**Point defects in crystals that contain lanthanum: maximum shift of a host atom, defect formation energy and density of states near the Fermi level**

Listed here are 13 point defects in crystals that contain lanthanum with their maximum shift of a host atom, defect formation energy and density of states near the Fermi level, calculated at the PBE level using the unnamed plane-wave code.

| crystal | crystal structure | defect | max. shift of a host atom (Å) | defect formation energy (eV) | DOS within 0.4 eV of the Fermi level (states/eV per atom) |
|---|---|---|---|---|---|
| LaY | R3m | La vacancy (site 1 of 3), cell of 23 atoms | 0.1 | 1.7 | 1.639 |
| La6MgIn | Cm | La interstitial, cell of 25 atoms | 2.6 | 1.3 | 1.327 |
| La5Sb3 | P6_3/mcm | La vacancy (8-fold site), cell of 31 atoms | 0.2 | −0.3 | 1.062 |
| LaNiSi | I4_1md | Si-on-Ni antisite, cell of 30 atoms | 0.1 | −0.3 | 0.783 |
| LaMn2Si2 | I4/mmm | Si vacancy, cell of 24 atoms | 0.3 | 3.2 | 0.782 |
| La2C3 | I-43d | C vacancy, cell of 39 atoms | 0.4 | 0.5 | 0.570 |
| La2MgIn9 | P-3m1 | Mg-on-In antisite (next to 8 In, 3 La and 1 Mg), cell of 36 atoms | 0.1 | 0.2 | 0.521 |
| La4InGe4Sn | P4/m | La vacancy, cell of 29 atoms | 0.1 | 3.3 | 0.507 |
| LaRh3B2 | P6/mmm | La-on-Rh antisite, cell of 36 atoms | 0.9 | 3.3 | 0.413 |
| LaLuRh6B4 | P6/mmm | Rh vacancy, cell of 35 atoms | 0.1 | 2.7 | 0.396 |
| LaAs | rock salt | La vacancy, cell of 31 atoms | 0.1 | 6.5 | 0.377 |
| LaCu2Ge2 | I4/mmm | Ge vacancy, cell of 24 atoms | 0.2 | 2.1 | 0.374 |
| La2CuO4 | Cmce | La vacancy, cell of 27 atoms | 0.6 | 8.5 | 0.320 |

A higher density of states near the Fermi level usually goes with a lower defect formation energy in this table. The La vacancy in La4InGe4Sn does not fit this tendency: its density of states near the Fermi level is higher than that of the Ge vacancy in LaCu2Ge2 (0.507 states/eV per atom against 0.374 states/eV per atom), yet its defect formation energy is higher (3.3 eV against 2.1 eV). The density of states near the Fermi level ranges from 0.320 states/eV per atom for the La vacancy in La2CuO4 to 1.639 states/eV per atom for the La vacancy in LaY. Each defect is neutral, and its energy is stated for atoms exchanged with the pure elements.